The 13 crystals that contain nitrogen in the table were treated with r2SCAN in VASP, and their formation energy and mean nearest-neighbour distance are given as calculated. Whether every crystal listed here can actually be made is not settled by such calculations, and some are known only on paper.

```json
[
  {"crystal": "Al3In3As2N4 (P3m1)", "formation energy (eV/atom)": -0.403, "mean nearest-neighbour distance (Å)": 2.1121},
  {"crystal": "MgSnN2 (P3m1)", "formation energy (eV/atom)": -0.415, "mean nearest-neighbour distance (Å)": 2.0466},
  {"crystal": "Ga2InN3 (C222_1)", "formation energy (eV/atom)": -0.453, "mean nearest-neighbour distance (Å)": 1.9904},
  {"crystal": "AlB3P2N2 (Cm)", "formation energy (eV/atom)": -0.535, "mean nearest-neighbour distance (Å)": 1.7489},
  {"crystal": "Al5AsP3N (R3m)", "formation energy (eV/atom)": -0.668, "mean nearest-neighbour distance (Å)": 2.2323},
  {"crystal": "YAlIn2N4 (C2/m)", "formation energy (eV/atom)": -0.702, "mean nearest-neighbour distance (Å)": 2.2167},
  {"crystal": "Sc2Ga2InN5 (Immm)", "formation energy (eV/atom)": -0.883, "mean nearest-neighbour distance (Å)": 2.1676},
  {"crystal": "Ta3CN2 (Amm2)", "formation energy (eV/atom)": -1.052, "mean nearest-neighbour distance (Å)": 2.0940},
  {"crystal": "Ta3WN4 (P-6m2)", "formation energy (eV/atom)": -1.063, "mean nearest-neighbour distance (Å)": 2.2151},
  {"crystal": "YScGa2N4 (Cm)", "formation energy (eV/atom)": -1.065, "mean nearest-neighbour distance (Å)": 2.1028},
  {"crystal": "Al2Ga3N5 (I-4m2)", "formation energy (eV/atom)": -1.070, "mean nearest-neighbour distance (Å)": 1.9148},
  {"crystal": "BN (wurtzite)", "formation energy (eV/atom)": -1.340, "mean nearest-neighbour distance (Å)": 1.5622},
  {"crystal": "HfNbN2 (Imma)", "formation energy (eV/atom)": -1.597, "mean nearest-neighbour distance (Å)": 2.2151}
]
```

Knowing the mean nearest-neighbour distance of a crystal in this set says little about its formation energy. Al3In3As2N4 has the highest formation energy in the table, at -0.403 eV/atom, and HfNbN2 the lowest, at -1.597 eV/atom. The mean nearest-neighbour distance is 2.1121 Å for Al3In3As2N4 and 2.1028 Å for YScGa2N4, nearly equal, whereas the formation energy is clearly different at -0.403 eV/atom and -1.065 eV/atom respectively. A mean formation energy of -0.610 eV/atom is found for the 4 crystals that contain indium, compared with -0.978 eV/atom for all others.